Each of the 7 sheets that contain sulfur below appears with its band gap, effective hole mass, effective electron mass and ionisation energy. The values come from calculations with LDA in GPAW. Before these calculations, the crystal structures had been relaxed with r2SCAN+D3(BJ).

| crystal | form | band gap (eV) | hole mass (mₑ) | electron mass (mₑ) | ionisation energy (eV) |
|---|---|---|---|---|---|
| PtSnS4 | 2 layers | 0.899 | 0.43 | 0.5 | 6.20 |
| MoS2 | 5 layers | 0.941 | 0.70 | 0.7 | 5.58 |
| Hf3SeS5 | single layer | 0.971 | 0.22 | 0.4 | 6.36 |
| HfS2 | 3 layers | 1.047 | 0.25 | 0.4 | 6.51 |
| InS | 2 layers | 1.245 | 3.61 | 0.2 | 6.17 |
| ZnPS3 | 2 layers | 1.960 | 0.46 | 0.2 | 6.19 |
| GaS | single layer | 2.414 | 3.05 | 0.5 | 6.26 |

HfS2 has the highest ionisation energy in the table, 6.51 eV, and MoS2 the lowest, 5.58 eV. The table shows a tendency for the ionisation energy to decrease as the effective hole mass increases. Compare GaS with ZnPS3: the effective hole mass of GaS, 3.05 mₑ, exceeds that of ZnPS3, 0.46 mₑ, yet the ionisation energy of GaS, 6.26 eV, is higher than the 6.19 eV of ZnPS3.